### Crystals that contain potassium: band gaps

Below are 10 crystals that contain potassium. Their band gaps were calculated with PBE0@PBE. The program was GPAW. Structure relaxation was done separately, with r2SCAN. The mean atomic mass comes from the formula alone. No calculation was needed for it.

```
crystal            band gap (eV)  mean atomic mass (u)
K2NaSb (P6_3mc)            1.405                  55.7
KInS2 (R-3m)               3.528                  54.5
K2CdSe2O6 (R-3m)           6.135                  40.4
KLaZr2O6 (Pmm2)            5.945                  45.6
K4CdSb2 (R-3m)             1.964                  73.2
K2SnCl6 (P4/mnc)           4.829                  45.5
KInAg2F6 (Fm-3m)           5.266                  48.4
K2SnI4BrCl (I4mm)          2.003                  91.1
KLaSn2O6 (P4/mmm)          3.927                  51.1
KClO3 (P2_1/m)             7.995                  24.5
```

No crystal in the table has a band gap above that of KClO3, which is 7.995 eV. No crystal has one below that of K2NaSb, which is 1.405 eV. Compare the mean atomic mass with the band gap. Where the mean atomic mass is higher, the band gap tends to be smaller. An exception is K2SnI4BrCl. Its mean atomic mass of 91.1 u is higher than the 55.7 u of K2NaSb. Its band gap of 2.003 eV is larger than the 1.405 eV of K2NaSb. Group the crystals by whether they contain oxygen. There are 4 that do, with a mean band gap of 6.000 eV. The others have a mean band gap of 3.166 eV.